In this exercise we look at 10 crystals of space group P6_422. Their volume per atom and band gap were calculated with PBE, using Quantum ESPRESSO 7.5, and are listed in the table. The mean atomic mass follows from the chemical formula alone and did not need any calculation.

| crystal | volume per atom (Å³) | band gap (eV) | mean atomic mass (u) |
|---|---|---|---|
| CO2 | 8.20 | 6.16 | 14.67 |
| SiO2 | 14.02 | 5.57 | 20.03 |
| NbCu2 | 14.35 | 0.00 | 73.33 |
| TaSi2 | 14.66 | 0.00 | 79.04 |
| NbSi2 | 14.74 | 0.00 | 49.69 |
| BSbO4 | 14.84 | 2.08 | 32.76 |
| GeO2 | 16.86 | 3.01 | 34.88 |
| WSn2 | 19.97 | 0.00 | 140.42 |
| WPb2 | 22.80 | 0.00 | 199.41 |
| HgTe | 33.01 | 0.00 | 164.09 |

In most cases, a crystal with a higher mean atomic mass also has a larger volume per atom. Compare NbCu2 with BSbO4. The mean atomic mass of NbCu2 is higher (73.33 u against 32.76 u), while its volume per atom is smaller (14.35 Å³ against 14.84 Å³).

Usually, the band gaps calculated with PBE fall below the measured ones. With PBE, volumes usually come out slightly larger than measured, which makes the densities slightly too low.